# Calculated density and volume per atom of crystals that contain tin

Listed here are 10 crystals that contain tin with their density and volume per atom. The values come from calculations with PBEsol, run in VASP 6.6.1. Being fixed by the formula, the mean atomic mass is listed for reference and was not calculated.

```
crystal           density (g/cm³)  volume per atom (Å³)  mean atomic mass (u)
ZnIn2SnP4 (Pmm2)            4.671                  23.9                 67.20
BaSr3Sn4O8 (P1)             5.905                  17.6                 62.69
SiSnS3 (R3c)                3.117                  25.9                 48.59
Si4GeSn3 (R3m)              4.445                  25.3                 67.64
Hf3SnO8 (P2/m)              8.786                  12.3                 65.18
Zr2NbSnO8 (Amm2)            6.389                  11.3                 43.50
MgZn6SnO8 (Cm)              5.489                  12.5                 41.46
Cd4SnTeS4 (R3m)             6.274                  21.8                 82.42
Ge5Sn2Se7 (C2/m)            5.952                  23.0                 82.38
Si4Ge11Sn (Pm)              4.719                  22.7                 64.37
```

- Crystals with a larger volume per atom tend to have a lower density.
- Cd4SnTeS4 runs against this tendency: its volume per atom of 21.8 Å³ is larger than that of MgZn6SnO8 (12.5 Å³), yet its density, 6.274 g/cm³, is higher than the 5.489 g/cm³ of MgZn6SnO8.
- The higher density of Cd4SnTeS4 compared with MgZn6SnO8, despite its larger volume per atom, comes from the mean atomic mass, which is 82.42 u for Cd4SnTeS4 and 41.46 u for MgZn6SnO8. Since density is this mass divided by the volume per atom, the mass difference decides the result.
- Among the 4 crystals that contain oxygen, the volume per atom averages 13.4 Å³. The remaining crystals average 23.8 Å³.